## Calculated substitution energy, maximum gap near the Fermi level and distance to the site's neighbours of iodine-doped crystals that contain sulfur

In the table I have put together the substitution energy, maximum gap near the Fermi level and distance to the site's neighbours of 9 iodine-doped crystals that contain sulfur. I calculated every value myself in the unnamed plane-wave code at the PBEsol level.

```
crystal      crystal structure                            defect  substitution energy (eV)  max. gap near the Fermi level (eV)  mean distance to neighbours (Å)
NaCrS2                    R-3m         I-doped, cell of 28 atoms                     1.717                               0.820                           2.7734
Ga2TeS2                 I4_1md         I-doped, cell of 30 atoms                     0.821                               1.613                           2.6617
Cd8Se3S5                  P3m1         I-doped, cell of 48 atoms                     0.933                               0.536                           2.9847
PtGeSe2S2                    –  I-doped, sheet, cell of 36 atoms                     0.624                               0.947                           2.8171
Cd5TeSeS3                  R3m         I-doped, cell of 40 atoms                     0.155                               0.317                           2.9732
Sb4Te3S3                     –  I-doped, sheet, cell of 20 atoms                     0.255                               0.709                           3.2221
MgZn3TeS3                 P3m1         I-doped, cell of 32 atoms                     0.829                               0.732                           2.7750
Zn5Be2Se3S4                R3m         I-doped, cell of 42 atoms                     2.433                               1.583                           2.7563
Pb3SeS2                 I4/mmm         I-doped, cell of 30 atoms                     0.592                               0.260                           3.2302
```

At the top of the range for distance to the site's neighbours is I-doped Pb3SeS2 with 3.2302 Å, and at the bottom is I-doped Ga2TeS2 with 2.6617 Å. As far as I can see, the distance to the site's neighbours tends to be smaller where the maximum gap near the Fermi level is larger, with some exceptions. I noticed at least one case that does not fit. With 0.709 eV, the maximum gap near the Fermi level of I-doped Sb4Te3S3 is larger than the 0.317 eV of I-doped Cd5TeSeS3, but the distance to the site's neighbours of I-doped Sb4Te3S3 is larger, at 3.2221 Å against 2.9732 Å.

The defect energies are for neutral defects, with atoms taken from or added to the pure elements.